This table holds calculated values of the minimum direct gap and ionisation energy for 6 single layers. All calculations used rSCAN and were run in GPAW. We did not relax the structures with the same method: that step was done with r2SCAN.

```
crystal    minimum direct gap (eV)  ionisation energy (eV)
InCl3                         4.57                     8.6
InBr3                         3.55                     7.7
InI3                          2.29                     6.7
Ga3TeSeS                      2.18                     5.9
NbS2Cl2                       1.94                     6.0
PtSnSe2S2                     1.73                     6.4
```

InCl3 has the largest minimum direct gap in the table, 4.57 eV, and PtSnSe2S2 the smallest, 1.73 eV. As a rule, the ionisation energy tends to be higher where the minimum direct gap is larger. An example that does not fit is Ga3TeSeS, whose minimum direct gap (2.18 eV) is larger than that of PtSnSe2S2 (1.73 eV), although its ionisation energy (5.9 eV) is lower than that of PtSnSe2S2 (6.4 eV). The 3 crystals that contain indium have a mean minimum direct gap of 3.47 eV, the others one of 1.95 eV.